## Computed band gap, layer spacing, effective electron mass and energy above the bulk: sheets that contain oxygen

For this exercise we took 9 sheets that contain oxygen and calculated their band gap, layer spacing, effective electron mass and energy above the bulk with rev-vdW-DF2, using VASP. The results are in the table.

| crystal | form | band gap (eV) | layer spacing (Å) | electron mass (mₑ) | energy above the bulk (J/m²) |
|---|---|---|---|---|---|
| CdH2O2 | 4 layers | 1.7 | 4.62 | 0.3 | 0.484 |
| GeSiO3 | 2 layers | 3.2 | 6.64 | 1.0 | 0.220 |
| NbSn2BiO6 | 2 layers | 2.0 | 6.66 | 1.5 | 0.208 |
| SnO2 | 5 layers | 1.6 | 4.42 | 0.3 | 0.334 |
| Tl2O | 2 layers | 0.9 | 6.43 | 0.2 | 0.299 |
| As3H5O10 | 2 layers | 3.2 | 5.45 | 0.6 | 0.599 |
| LiSbO2 | 2 layers | 1.3 | 4.33 | 0.4 | 0.217 |
| B2O3 | 4 layers | 4.7 | 3.04 | 0.6 | 0.285 |
| Tl4O3 | 2 layers | 1.0 | 10.41 | 0.3 | 0.310 |

When we sorted the crystals by band gap, the effective electron mass mostly rose along with it: where the band gap was larger, the effective electron mass was usually larger too. Not all crystals followed this. Compared with NbSn2BiO6, B2O3 had a larger band gap, 4.7 eV against 2.0 eV, and still a smaller effective electron mass, 0.6 mₑ against 1.5 mₑ. Looking down the effective electron mass column, we found the largest value for NbSn2BiO6 (1.5 mₑ) and the smallest for Tl2O (0.2 mₑ).